### Formation energy, density and mean nearest-neighbour distance of crystals that contain lead

For 16 crystals that contain lead, the formation energy, density and mean nearest-neighbour distance listed here come from calculations with SevenNet-l3i5, carried out in SevenNet 0.13.0. Unlike the other columns, the mean atomic mass needs no calculation of this kind, since it comes straight from the formula.

```
crystal,formation energy (eV/atom),mean atomic mass (u),density (g/cm³),mean nearest-neighbour distance (Å)
CaZr2PbO6 (P4mm),-2.7783,53,5.822,2.13
CaCuPbO4 (I4mm),-1.2670,54,7.006,2.07
Hf2Si3PbN8 (Pm),-0.7545,54,6.652,1.84
BaZrNbPbO6 (F-43m),-2.5649,62,7.077,2.24
ZrSnPb2O6 (P4mm),-1.9030,72,8.133,2.17
ZrSnPb2O6 (Fm-3m),-1.8913,72,8.269,2.25
SnPbSO2 (Amm2),-0.8648,78,7.432,2.33
HfNbPb2O6 (P4/mmm),-2.2294,78,9.159,2.23
BePbSeS (Pmm2),-0.5529,82,5.612,2.37
Hf2SnPb3O9 (P4/mmm),-2.1553,83,9.647,2.24
ZnPb3S4 (Pm-3m),-0.4243,102,6.784,2.92
Ge2SnPb (Pmn2_1),0.1072,118,6.266,2.69
TaSnPbC (P3m1),0.4672,130,10.162,2.43
SnPbTeSe (P4/mmm),-0.3880,133,6.961,3.14
Pb4Se3S (P4/mmm),-0.5578,137,7.767,3.05
Pb4TeSe2S (P4mm),-0.5018,143,7.653,2.97
```

Of all the crystals listed, SnPbTeSe has the largest mean nearest-neighbour distance, namely 3.14 Å, and Hf2Si3PbN8 the smallest, namely 1.84 Å. In most cases, the crystals with the higher mean atomic mass are also the ones with the larger mean nearest-neighbour distance. The trend does not always hold. Hf2SnPb3O9 has a higher mean atomic mass than SnPbSO2 (83 u against 78 u), yet its mean nearest-neighbour distance is smaller: 2.24 Å compared with 2.33 Å. Also at odds with the trend are HfNbPb2O6 and ZrSnPb2O6 (Fm-3m). The mean atomic mass of HfNbPb2O6 is higher (78 u against 72 u for ZrSnPb2O6 (Fm-3m)), and yet ZrSnPb2O6 (Fm-3m) shows a mean nearest-neighbour distance of 2.25 Å while that of HfNbPb2O6 is 2.23 Å, so it is HfNbPb2O6 whose mean nearest-neighbour distance is smaller.